In this section we turn to 10 point defects in crystals that contain carbon, whose change in volume per atom, density of states near the Fermi level and distance to the site's neighbours were calculated with PBEsol using VASP and are set out in the table below.

| crystal | crystal structure | defect | change in volume (%) | DOS within 0.4 eV of the Fermi level (states/eV per atom) | mean distance to neighbours (Å) |
|---|---|---|---|---|---|
| Ti2AlC | P6_3/mmc | Mn-doped, cell of 32 atoms | -1.89 | 0.45 | 1.988 |
| TiTaAlC | P-3m1 | Mo-doped, cell of 32 atoms | -0.68 | 0.36 | 2.101 |
| ZrC | rock salt | 6.25% Ta | -1.06 | 0.17 | 2.272 |
| TaNbCN | P3m1 | P-doped, cell of 32 atoms | 3.05 | 0.37 | 2.356 |
| Ti8CN3 | P-4m2 | B-doped, cell of 24 atoms | 1.66 | 0.63 | 2.128 |
| Ta2NbC3 | P-3m1 | Mn-doped, cell of 24 atoms | -1.44 | 0.38 | 2.165 |
| TaNb3CN3 | Pmm2 | 16.7% O | 0.26 | 0.25 | 2.245 |
| Si4GeSnC4 | R3m | 25% B | 4.80 | 0.13 | 2.015 |
| Ta3SiC4 | P-43m | 8.33% Ga | -0.48 | 0.49 | 2.073 |
| Ti4Nb2C3N3 | Pm | 25% W | 0.63 | 0.37 | 2.156 |

If one sets the density of states near the Fermi level against the distance to the site's neighbours, no consistent pattern emerges for these crystals. The largest distance to the site's neighbours in the table belongs to P-doped TaNbCN and the smallest to Mn-doped Ti2AlC, the two values being 2.356 Å and 1.988 Å. The 4 crystals that contain niobium have a mean distance to the site's neighbours of 2.231 Å, whereas the others average 2.096 Å.